All distance to the site's neighbours, change in volume per atom and maximum gap near the Fermi level values in the following table come from PBEsol calculations in VASP 6.6.1. The table covers 12 aluminium-doped crystals that contain nitrogen.

| crystal | crystal structure | defect | mean distance to neighbours (Å) | change in volume (%) | max. gap near the Fermi level (eV) |
|---|---|---|---|---|---|
| BN | zinc blende | Al-doped, cell of 54 atoms | 1.75 | 2.70 | 4.1 |
| Ga2B3N5 | Cm | Al-doped, cell of 30 atoms | 1.85 | −0.55 | 2.8 |
| Si3Ge3N8 | P31c | Al-doped, cell of 28 atoms | 1.85 | 0.33 | 3.7 |
| Ge3N4 | P6_3/m | Al-doped, cell of 28 atoms | 1.85 | 0.36 | 2.2 |
| Si7Ge5N16 | P1 | Al-doped, cell of 28 atoms | 1.86 | 0.25 | 3.6 |
| SiGe5N8 | R-3m | Al-doped, cell of 28 atoms | 1.90 | 0.21 | 2.1 |
| Ga2In3N5 | Cm | Al-doped, cell of 30 atoms | 1.92 | −2.59 | 0.4 |
| GaInN2 | P-4m2 | Al-doped, cell of 32 atoms | 1.92 | −0.45 | 0.4 |
| Si2GeN4 | Imma | Al-doped, cell of 28 atoms | 1.96 | −0.47 | 2.1 |
| Ge2SnN4 | R3m | Al-doped, cell of 28 atoms | 1.97 | 0.02 | 1.4 |
| Hf3N4 | Fd-3m | Al-doped, cell of 28 atoms | 1.98 | −1.64 | 1.0 |
| Sc4InN5 | I4/m | Al-doped, cell of 40 atoms | 2.17 | −1.71 | 0.8 |

No crystal in the table has a distance to the site's neighbours above that of Al-doped Sc4InN5 (2.17 Å) or below that of Al-doped BN (1.75 Å). Crystals with a larger maximum gap near the Fermi level mostly have a smaller distance to the site's neighbours. Among the exceptions I count Al-doped Ge2SnN4 and Al-doped Ga2In3N5. Here the crystal with the larger maximum gap near the Fermi level, Al-doped Ge2SnN4 (1.4 eV against 0.4 eV), has the larger distance to the site's neighbours (1.97 Å against 1.92 Å).